# Computed density and volume per atom of crystals of space group F-43m

Calculations with PET-OMAD-S+D3(BJ) in UPET 0.3.1 supply the density and volume per atom of 18 crystals of space group F-43m, and the table collects the results. The mean atomic mass given in the table is not a result of the calculations but follows directly from the chemical formula.

| crystal | density (g/cm³) | volume per atom (Å³) | mean atomic mass (u) |
|---|---|---|---|
| HfTiO4 | 3.02 | 26.565 | 48 |
| HfSiO4 | 3.28 | 22.808 | 45 |
| CsKNiF6 | 3.83 | 16.585 | 38 |
| CsRbAgSbCl6 | 3.89 | 28.215 | 66 |
| Al2SbAs | 4.14 | 25.127 | 63 |
| CsKPdF6 | 4.20 | 17.221 | 44 |
| Ga8SbP7 | 4.55 | 20.447 | 56 |
| Sc4ZnCdO8 | 4.76 | 12.091 | 35 |
| CsKPtF6 | 5.11 | 17.376 | 53 |
| KLaMgMoO6 | 5.43 | 12.064 | 39 |
| KLaMgTeO6 | 5.66 | 12.492 | 43 |
| Ga8Sb7P | 5.67 | 26.382 | 90 |
| GaInSb2 | 5.85 | 30.401 | 107 |
| BaSrZnMoO6 | 6.40 | 12.505 | 48 |
| KLaMgWO6 | 6.59 | 12.152 | 48 |
| SrLiHfBiO6 | 7.09 | 13.543 | 58 |
| KSrHfBiO6 | 7.35 | 13.784 | 61 |
| ReTeS | 9.51 | 20.121 | 115 |

The volume per atom ranges from 12.064 Å³ for KLaMgMoO6 up to 30.401 Å³ for GaInSb2, so these two crystals mark the smallest and the largest volume per atom in the table. A general trend links the two properties, in that a higher mean atomic mass usually comes with a larger volume per atom.

Compare SrLiHfBiO6 with HfSiO4: SrLiHfBiO6 has the higher mean atomic mass, 58 u against 45 u, while its volume per atom of 13.543 Å³ is smaller than the 22.808 Å³ of HfSiO4. Grouping the table in two, the 5 crystals that contain antimony reach a mean volume per atom of 26.114 Å³, and the other crystals one of 16.101 Å³.